Table of change in volume per atom and density of states near the Fermi level: point defects in crystals that contain titanium

This table holds the change in volume per atom and density of states near the Fermi level of 20 point defects in crystals that contain titanium, calculated with r2SCAN in VASP 6.6.1.

| crystal | crystal structure | defect | change in volume (%) | DOS within 0.4 eV of the Fermi level (states/eV per atom) |
|---|---|---|---|---|
| ZrTiSi4 | P2_1/m | Ta-doped, cell of 24 atoms | -1.9 | 0.285 |
| TiCo2Sn | Heusler | Al-doped, cell of 32 atoms | -1.4 | 0.282 |
| Zr2TiPtSi4 | Pm | 25% Nb | -1.0 | 0.481 |
| Ti5C2N3 | C2/m | V-doped, cell of 30 atoms | -0.8 | 0.328 |
| Hf3TiAl2C2 | P3m1 | W-doped, cell of 32 atoms | -0.8 | 0.317 |
| ZrTi2N3 | P-3m1 | 11.1% Nb | -0.5 | 0.388 |
| TiVSi2 | Cmmm | Mn-doped, cell of 32 atoms | -0.2 | 0.631 |
| Ti4NbC2N3 | R3m | 8.33% O | 0.2 | 0.361 |
| Ti3Sb | Pm-3n | In-doped, cell of 32 atoms | 0.3 | 1.382 |
| TiAl2NiCu4 | Pmmm | 12.5% Ge, +1% biaxial strain in the (010) plane | 0.3 | 0.539 |
| LaTi2O6 | I-42m | Sr-doped, cell of 36 atoms | 0.4 | 0.481 |
| Ti | hcp | 2.78% Mg | 0.4 | 1.063 |
| Zr3Ti2Si3 | P6_3/mcm | Ag-doped, cell of 32 atoms | 0.5 | 0.564 |
| TiTa2Si3Ge3 | C2 | 16.7% Hf | 1.1 | 0.255 |
| TiTaNbAl9 | Fmm2 | 3.7% In | 1.1 | 0.257 |
| TiTa2NbAl12 | Pmmm | Sc-doped, cell of 32 atoms | 1.3 | 0.277 |
| Ti2Pd3 | Cmcm | 16.7% Ag | 1.9 | 0.769 |
| TiTaSi2 | R-3m | 25% Zr | 2.0 | 0.479 |
| TiInNi2 | Heusler | 25% Hf | 2.0 | 0.716 |
| TiRuO4 | Cmmm | In-doped, cell of 24 atoms | 2.9 | 0.251 |

I see no clear relation between change in volume per atom and density of states near the Fermi level in this table. The change in volume per atom ranges from -1.9 % for Ta-doped ZrTiSi4 to 2.9 % for In-doped TiRuO4.